We calculated the density, Young's modulus, longitudinal speed of sound and Debye temperature of 7 crystals of space group P4/mmm that contain sulfur. The method was SevenNet-0, and the program was SevenNet 0.13.0. The results fill the table below.

| crystal | density (g/cm³) | Young's modulus (GPa) | longitudinal speed of sound (km/s) | elastic Debye temperature (K) |
|---|---|---|---|---|
| GePb3S4 | 6.655 | 66.6 | 3.5 | 223 |
| SnPbSO2 | 7.446 | 129.2 | 4.7 | 334 |
| BaSnSO2 | 5.779 | 136.2 | 5.5 | 382 |
| Zr2SN | 6.376 | 141.5 | 6.4 | 388 |
| MgZnS2 | 3.689 | 95.0 | 5.8 | 406 |
| SrSnSO2 | 5.175 | 146.9 | 5.9 | 428 |
| CaSnSO2 | 4.436 | 146.4 | 6.4 | 467 |

At the top for density stands SnPbSO2, with 7.446 g/cm³. At the bottom stands MgZnS2, with 3.689 g/cm³. There is a clear trend. A higher Debye temperature tends to come with a lower density. A few crystals may break it. SnPbSO2 and GePb3S4 go against the trend. The Debye temperature is 334 K for SnPbSO2 and 223 K for GePb3S4. But the density is 7.446 g/cm³ for SnPbSO2 and 6.655 g/cm³ for GePb3S4, so it is higher for SnPbSO2. The density climbs steadily in the series CaSnSO2 4.436 g/cm³, SrSnSO2 5.175 g/cm³, BaSnSO2 5.779 g/cm³. Each step replaces one element with the next one down the same group.